### Computed formation energy and volume per atom in crystals that contain antimony

I ran PBEsol calculations in Quantum ESPRESSO for 15 crystals that contain antimony, and the table gives the resulting formation energy and volume per atom.

| crystal | formation energy (eV/atom) | volume per atom (Å³) |
|---|---|---|
| K2NbSbO6 (P4/mmm) | -2.10 | 12.6 |
| Ca12Bi2Sb3PO3 (Fmm2) | -1.65 | 24.5 |
| NaSbO3 (P4/mbm) | -1.54 | 11.7 |
| Ca2Pb2BiSbS (I4mm) | -0.65 | 31.1 |
| Ca4GaSb (R-3m) | -0.59 | 32.5 |
| Zr3Nb3SnSb (R3) | -0.31 | 19.7 |
| Ga2In2SbAs2P (Pm) | -0.17 | 26.1 |
| Sr3Al6InCd2Sb3 (P31m) | -0.16 | 27.2 |
| LiAgSb2 (P4/nmm) | -0.16 | 21.4 |
| Ga2In2SbAsP2 (P3m1) | -0.15 | 25.4 |
| In3SbAs2 (I-4m2) | -0.13 | 30.3 |
| ZnSiSb2 (R3m) | 0.13 | 27.1 |
| Ga2BSb3 (P3m1) | 0.19 | 24.8 |
| B3SbN4 (P-43m) | 0.23 | 8.3 |
| AlB2Sb3 (P3m1) | 0.36 | 21.1 |

The volume per atom ranged from 8.3 Å³ for B3SbN4 up to 32.5 Å³ for Ca4GaSb. Across these crystals, knowing the formation energy told little about the volume per atom. The 3 crystals that contain oxygen had a mean volume per atom of 16.3 Å³, against 24.6 Å³ for the rest.